## A table of density, effective electron mass, formation energy and volume per atom for crystals of space group Fm-3m

To get a feel for how such data can be read, we start from a table of 7 crystals of space group Fm-3m. Their density, effective electron mass, formation energy and volume per atom were calculated with PW91 in VASP.

```
crystal,density (g/cm³),electron mass (mₑ),formation energy (eV/atom),volume per atom (Å³)
Sr2OsH6,5.508,0.761,-0.6000,12.45
Ca2OsH6,4.844,0.726,-0.6271,10.53
TaTlPb2O6,10.025,0.281,-1.6146,14.84
TaPb2BiO6,9.440,0.333,-1.7202,15.84
SrSn2PbO6,7.493,0.209,-1.8706,13.92
TiCd2SiO6,6.289,0.200,-2.0657,10.48
SrCaSn2O6,5.603,0.194,-2.2262,13.67
```

As a rule of thumb for this table, a higher density mostly comes with a larger volume per atom, even if not every pair of crystals follows it. An exception can be found in TiCd2SiO6 and Sr2OsH6. With 6.289 g/cm³, TiCd2SiO6 has a higher density than Sr2OsH6 with 5.508 g/cm³, yet its volume per atom (10.48 Å³) is smaller than the volume per atom of Sr2OsH6 (12.45 Å³). Density depends on just two quantities: the mean atomic mass and the volume per atom. Dividing the first, in u, by the second, in Å³, and multiplying by 1.6605 gives the density in g/cm³. If we sort the table by volume per atom, TaPb2BiO6 comes out on top with 15.84 Å³, and TiCd2SiO6 sits at the bottom with 10.48 Å³.